Calculated mean nearest-neighbour distance, electron affinity and band gap of sheets that contain antimony

I ran r2SCAN+D3(BJ) calculations in the unnamed code for 12 sheets that contain antimony, and the table below gives the mean nearest-neighbour distance, electron affinity and band gap that came out of them.

```
crystal               form  mean nearest-neighbour distance (Å)  electron affinity (eV)  band gap (eV)
InSbS             4 layers                                2.624                   3.848          1.440
SbS2              4 layers                                2.314                   3.725          1.202
Bi5SbTe9      single layer                                3.068                   4.286          1.135
SiSbTe3           2 layers                                2.591                   3.858          1.057
Bi2Sb4Te9     single layer                                3.033                   4.238          0.987
GeSbTe3       single layer                                2.653                   4.077          0.987
SbSe2             4 layers                                2.513                   3.959          0.978
Sb2Te3        single layer                                3.025                   4.131          0.946
BiSb5Te9      single layer                                3.023                   4.191          0.943
Bi4Sb2Te9         2 layers                                3.052                   4.339          0.773
In2Bi2Sb2Te9  single layer                                2.974                   4.734          0.512
Sb4Se3S3          3 layers                                2.667                   4.917          0.495
```

The electron affinity tends to move opposite to the band gap, in the sense that crystals whose band gap is larger mostly have a smaller electron affinity. Bi5SbTe9 and SbSe2 go against the trend. With a band gap of 1.135 eV, Bi5SbTe9 lies above SbSe2 at 0.978 eV, while its electron affinity is larger, at 4.286 eV against 3.959 eV. Bi2Sb4Te9 and Sb2Te3 go against it too, since Bi2Sb4Te9 has the larger band gap (0.987 eV against 0.946 eV) and yet its electron affinity is larger than that of Sb2Te3 (4.238 eV against 4.131 eV). No crystal in the table has an electron affinity above that of Sb4Se3S3, which is 4.917 eV, or below that of SbS2, which is 3.725 eV.